**Log entry: density of states near the Fermi level and defect formation energy of point defects in crystals that contain germanium**

The table below lists density of states near the Fermi level and defect formation energy for 8 point defects in crystals that contain germanium, all calculated with PBEsol in SIESTA.

```
crystal     crystal structure                                                defect  DOS within 0.4 eV of the Fermi level (states/eV per atom)  defect formation energy (eV)
Si8GeC7                    Cm                      C interstitial, cell of 33 atoms                                                      0.065                         4.818
Ge5Sn                    P2/m                          Sn vacancy, cell of 23 atoms                                                      0.203                         2.197
Si3GeC2                  P3m1      Ge-on-C antisite (site 2 of 2), cell of 24 atoms                                                      0.201                         1.328
Si3Ge2C                  P3m1      C-on-Si antisite (next to 1 C), cell of 24 atoms                                                      0.138                         1.290
Ge3Sn                     R3m  Ge vacancy (next to 3 Ge and 1 Sn), cell of 27 atoms                                                      0.244                         1.248
Si2Ge3C                    Cm            Ge vacancy (site 2 of 6), cell of 35 atoms                                                      0.149                         1.151
Ca2Pd3Ge                 R-3m                   Pd-on-Ge antisite, cell of 24 atoms                                                      0.355                         0.590
Si3Ge2SnC2                R3m                      O interstitial, cell of 33 atoms                                                      0.105                        −2.909
```

The defect formation energy of the C interstitial in Si8GeC7 is highest in the table at 4.818 eV, while that of the O interstitial in Si3Ge2SnC2 is lowest at −2.909 eV. Knowing the density of states near the Fermi level here doesn't tell you much about the defect formation energy. The defects are neutral, and their energies are for atoms exchanged with the pure elements.